# Comparison of minimum direct gap and effective electron mass across crystals that contain titanium

Calculations with WC in GPAW 26.7.0 were carried out for 13 crystals that contain titanium, and the resulting minimum direct gap and effective electron mass are tabulated below. The calculations were performed on structures previously relaxed with PBEsol.

```
crystal	structure	minimum direct gap (eV)	electron mass (mₑ)
Li4Ti2SiGeO10	P-4m2	3.76	2.1
Li4Ti2SiSnO10	P-4m2	3.37	2.2
Sr2TiSnO6	I4/m	3.08	0.6
Ba2TiSnO6	Amm2	2.66	0.4
Ca2TiSnO6	P4mm	2.58	0.7
TiO2	P2_1/c	2.29	1.8
TiSnPb2O6	P4mm	2.06	0.8
HfTiSn2O8	C2/m	2.02	0.5
Li4Ti2SiPbO10	P-4m2	2.00	2.0
TiSeS	I2_12_12_1	1.40	1.3
Ti3SnSe8	P-4	0.95	1.0
TiWO5	Pmc2_1	0.89	0.9
HfTiRu2O8	P4mm	0.86	1.9
```

The largest minimum direct gap in the table is found for Li4Ti2SiGeO10, at 3.76 eV, and the smallest minimum direct gap for HfTiRu2O8, at 0.86 eV. No clear relation between the effective electron mass and the minimum direct gap can be seen in this table. The table may be divided into the 3 crystals that contain silicon and the others. The mean minimum direct gap is 3.04 eV in the first group and 1.88 eV in the second. Whether all of these crystals can actually be made is not shown by calculations of this kind, and some exist only on paper.